Below are bulk modulus, longitudinal speed of sound and formation energy of 12 crystals that contain arsenic. All values were calculated in UPET with PET-OMat-S+D3(BJ).

| crystal | structure | bulk modulus (GPa) | longitudinal speed of sound (km/s) | formation energy (eV/atom) |
|---|---|---|---|---|
| Sr3AsCl3 | Pm-3m | 35 | 4.42 | −2.2329 |
| Al5As2P3 | I-4m2 | 82 | 6.90 | −0.5055 |
| Al5As4P | Cm | 75 | 6.09 | −0.4412 |
| AlGa4As5 | I-4 | 68 | 4.95 | −0.3129 |
| AlIn2As2P | I-4m2 | 63 | 4.67 | −0.2460 |
| Al2BAsP2 | I-4m2 | 100 | 7.36 | −0.2283 |
| GaIn2As3 | I-4m2 | 57 | 4.14 | −0.1908 |
| In4As3P | R3m | 56 | 4.13 | −0.1655 |
| AlIn3SbAsP2 | Pm | 57 | 4.34 | −0.1478 |
| Al2GaInSb2As2 | Pm | 53 | 4.32 | −0.1211 |
| In2SbAs | P3m1 | 45 | 3.53 | −0.0782 |
| Bi5As3Te6 | Pm | 42 | 2.91 | −0.0521 |

Crystals with a higher formation energy mostly have a lower longitudinal speed of sound. The trend does not hold for Al2BAsP2 and Sr3AsCl3. Al2BAsP2 has the higher formation energy, −0.2283 eV/atom against −2.2329 eV/atom, but its longitudinal speed of sound is higher, 7.36 km/s against 4.42 km/s. Of all entries, Bi5As3Te6 has the highest formation energy and Sr3AsCl3 the lowest formation energy, at −0.0521 eV/atom and −2.2329 eV/atom.